We calculated the band gaps for 10 crystals of three elements, using HSEsol in the unnamed code, and collected the results in the table that follows. The geometries used here come from an earlier relaxation with PBEsol. The mean atomic mass column is different from the others, since it comes straight from the formula rather than from any calculation.

| crystal | structure | band gap (eV) | mean atomic mass (u) |
|---|---|---|---|
| TiW3N4 | P-6m2 | 0.0 | 82 |
| CdSnP2 | I-42d | 1.1 | 73 |
| BaSnO3 | cubic perovskite | 2.5 | 61 |
| Mg3ZnO4 | Cmmm | 5.2 | 25 |
| VGaC2 | Cm | 0.7 | 36 |
| Zr3Ge3N8 | Imm2 | 1.8 | 43 |
| NaGaTe2 | I4/mcm | 0.7 | 87 |
| NaZnP | P6_3mc | 1.3 | 40 |
| ZnSnO2 | P3m1 | 0.7 | 54 |
| CuScO2 | P6_3/mmc | 3.6 | 35 |

On the whole, the larger the band gap, the lower the mean atomic mass, as a rule rather than without fail. Compare BaSnO3 with VGaC2. The band gap is larger for BaSnO3 (2.5 eV against 0.7 eV), but the mean atomic mass of BaSnO3 is higher (61 u against 36 u).

Of all the crystals here, the band gap is largest for Mg3ZnO4 (5.2 eV) and smallest for TiW3N4 (0.0 eV). Of the crystals here, 4 contain oxygen. Their mean band gap is 3.0 eV, against 0.9 eV for the others.